# Calculated mean nearest-neighbour distance, formation energy and density of crystals of space group Cm that contain selenium

Listed below are 10 crystals of space group Cm that contain selenium with their mean nearest-neighbour distance, formation energy and density, as computed with PET-OMat-S in UPET.

| crystal | mean nearest-neighbour distance (Å) | formation energy (eV/atom) | density (g/cm³) |
|---|---|---|---|
| Pt2Sn2SeS7 | 2.446 | -0.3970 | 5.5 |
| Hg5SeS4 | 2.607 | -0.1352 | 7.2 |
| MgCdSe2 | 2.618 | -0.9373 | 4.3 |
| Cd6Te2SeS3 | 2.645 | -0.5588 | 5.1 |
| Ag4TeSe3S2 | 2.661 | -0.0114 | 6.7 |
| Sc2Sn2Se5 | 2.726 | -1.0576 | 5.0 |
| Cd4Te3Se | 2.782 | -0.4937 | 5.5 |
| MgMnTeSe | 2.799 | -0.5983 | 5.1 |
| Ge6SnTe6Se | 2.810 | -0.1414 | 5.8 |
| Cs4SnPbSe6 | 2.941 | -0.8707 | 4.2 |

Of the crystals listed, Ag4TeSe3S2 has the highest formation energy (-0.0114 eV/atom) and Sc2Sn2Se5 the lowest (-1.0576 eV/atom). The table shows a tendency for the formation energy to rise with the density.

Sc2Sn2Se5 departs from this tendency: its density is higher than that of Cs4SnPbSe6 (5.0 g/cm³ against 4.2 g/cm³), yet its formation energy is lower (-1.0576 eV/atom against -0.8707 eV/atom). Among the crystals, the 4 that contain sulfur average -0.2756 eV/atom in formation energy, against -0.6832 eV/atom for the remainder.

The calculations do not indicate which of these crystals can actually be made, and certain of them have been described only in theory.